Below, the density and density of states near the Fermi level of 16 crystals that contain aluminium are shown. These values were obtained from PBEsol calculations in the unnamed plane-wave code. The mean atomic mass is fixed by the formula. It is not obtained from the calculations.

\begin{tabular}{lrrrr}
\hline
crystal & structure & density (g/cm³) & DOS within 0.2 eV of the Fermi level (states/eV per atom) & mean atomic mass (u) \\
\hline
Al3Ir5 & Cmmm & 15.7 & 0.767 & 130.3 \\
Al4NiPt3 & R3 & 11.2 & 0.190 & 94.0 \\
AlRu7 & Fm-3m & 11.3 & 1.138 & 91.8 \\
Al2CdAg5 & Pmm2 & 8.8 & 0.255 & 88.2 \\
AlInAs2 & Amm2 & 5.9 & 0.514 & 72.9 \\
Al3Pt & Cu3Au type & 7.7 & 0.437 & 69.0 \\
AlNi5As & P4/mmm & 8.0 & 0.197 & 56.5 \\
MnAlGe & P4/nmm & 5.9 & 0.570 & 51.5 \\
Ca2Al3As3 & P4mm & 4.0 & 0.247 & 48.2 \\
Al3Cu4 & R-3m & 6.0 & 0.315 & 47.9 \\
AlCu & Pmmn & 5.7 & 0.245 & 45.3 \\
AlNi & Cmcm & 5.8 & 0.418 & 42.8 \\
AlGa2C2 & I4/mmm & 5.3 & 0.334 & 38.1 \\
Al2Ni & P2\_1/m & 4.7 & 0.461 & 37.6 \\
TiAl3 & P4/mmm & 3.3 & 0.751 & 32.2 \\
Al2Si & P6\_222 & 2.9 & 0.412 & 27.3 \\
\hline
\end{tabular}

Of all entries, the density of states near the Fermi level of AlRu7 is highest (1.138 states/eV per atom). That of Al4NiPt3 is lowest (0.190 states/eV per atom). No clear tendency links the density of states near the Fermi level to the density in these data.